## Calculated density of states near the Fermi level, formation energy and maximum atomic spin moment for crystals that contain nitrogen

The table lists the density of states near the Fermi level, formation energy and maximum atomic spin moment of 6 crystals that contain nitrogen, calculated with PBE in SIESTA.

| crystal | structure | DOS within 0.2 eV of the Fermi level (states/eV per atom) | formation energy (eV/atom) | max. spin moment of an atom (μB) |
|---|---|---|---|---|
| Ni4N | R-3m | 1.383 | 0.2308 | 0.65 |
| CrMo3N4 | P2/m | 0.543 | -0.6017 | 0.58 |
| Nb3CrC2N2 | P-6m2 | 0.513 | -0.6603 | 2.11 |
| TiVCrN3 | P3m1 | 0.461 | -1.3096 | 2.46 |
| TiW3CN3 | P3m1 | 0.448 | -0.5379 | 0.44 |
| Zr3CrN4 | R-3m | 0.295 | -1.6431 | 2.12 |

Of the crystals in the table, Ni4N has the highest density of states near the Fermi level (1.383 states/eV per atom) and Zr3CrN4 the lowest density of states near the Fermi level (0.295 states/eV per atom). Crystals with a higher formation energy tend to have a higher density of states near the Fermi level as well. TiW3CN3 departs from this trend. Its formation energy is higher than that of Nb3CrC2N2 (-0.5379 eV/atom against -0.6603 eV/atom), yet its density of states near the Fermi level is lower (0.448 states/eV per atom against 0.513 states/eV per atom).